Calculated ionisation energy, electron affinity and surface energy of films that contain scandium

Using GPAW 26.7.0 with PBEsol, we computed ionisation energy, electron affinity and surface energy for 15 films that contain scandium. The values follow.

\begin{tabular}{lrrrrr}
\hline
crystal & crystal structure & film & ionisation energy (eV) & electron affinity (eV) & surface energy (J/m²) \\
\hline
Sc2GeTe4(100) & I-4m2 & 5.9 Å & 4.938 & 4.28 & 0.268 \\
ScCuSe2(110) & I-42d & 6.0 Å & 5.400 & 4.24 & 0.383 \\
ScAgS2(11-20) & R3m & 7.4 Å & 5.665 & 4.04 & 0.578 \\
Li2ScBiS4(010) & C2/m & 9.4 Å & 5.110 & 3.93 & 0.753 \\
ScAlP2(11-20) & P3m1 & 6.0 Å & 4.901 & 3.83 & 0.855 \\
ScPdSb(110) & half-Heusler & 8.9 Å & 3.881 & 3.80 & 1.399 \\
ScInN2(110) & P4/mmm & 4.5 Å & 3.850 & 3.80 & 1.038 \\
Sc2GaN3(10-10) & P-3m1 & 5.4 Å & 5.354 & 3.38 & 2.724 \\
Sc2O3(0001) & P-3m1 & 5.6 Å & 7.119 & 3.19 & 0.642 \\
Sc2InN3(110) & I4/mmm & 6.8 Å & 4.135 & 2.83 & 1.147 \\
YSc2InN4(100) & I4/mmm & 9.3 Å & 3.746 & 2.81 & 1.035 \\
YSc2N3(010) & Immm & 4.6 Å & 3.134 & 2.70 & 1.164 \\
Y2Sc3N5(010) & Immm & 4.7 Å & 3.107 & 2.68 & 1.148 \\
ScAlN2(010) & Cm & 5.1 Å & 4.264 & 2.45 & 1.829 \\
Sc2AlN3(001) & I4/mmm & 6.5 Å & 3.035 & 2.37 & 1.105 \\
\hline
\end{tabular}

Of all entries, Sc2GeTe4(100) has the largest electron affinity, at 4.28 eV, and Sc2AlN3(001) the smallest, at 2.37 eV. A higher surface energy mostly goes with a smaller electron affinity. Compared with Sc2AlN3(001), Sc2GaN3(10-10) has a higher surface energy (2.724 J/m², 1.105 J/m²) and still a larger electron affinity (3.38 eV, 2.37 eV). Crystals that contain nitrogen (8 in all) average 2.88 eV in electron affinity, against 3.90 eV for the remaining ones. Similar surface energy, different electron affinity: ScInN2(110) has 1.038 J/m² and 3.80 eV, YSc2InN4(100) has 1.035 J/m² and 2.81 eV.